Calculated values of Young's modulus, volume per atom and bulk modulus follow for 8 crystals that contain arsenic. Method: RPBE. Program: SIESTA. Mean atomic mass comes from the chemical formula, not from the calculations.

```
crystal	structure	Young's modulus (GPa)	volume per atom (Å³)	bulk modulus (GPa)	mean atomic mass (u)
InAs	Pa-3	60.2	28.51	43.6	94.87
GaInSbAs	Pmm2	64.5	31.39	42.3	95.31
In2AsP	P-4m2	68.2	29.29	49.8	83.88
In4AsP3	P-43m	74.1	28.26	52.9	78.39
Al3Sb2As	Imm2	80.7	28.68	51.5	66.56
Al2SbAs	P-4m2	83.0	27.46	53.7	62.66
GaAs	Pa-3	92.4	23.29	52.4	72.32
In4AsN3	P-43m	94.0	19.96	81.9	72.03
```

In most cases, a higher bulk modulus goes with a higher Young's modulus. InAs and GaInSbAs do not fit. With 43.6 GPa against 42.3 GPa, InAs has the higher bulk modulus. Its Young's modulus, 60.2 GPa, is nonetheless lower than that of GaInSbAs, 64.5 GPa. The bulk modulus of In4AsN3 is the highest in the set (81.9 GPa). The bulk modulus of GaInSbAs is the lowest (42.3 GPa).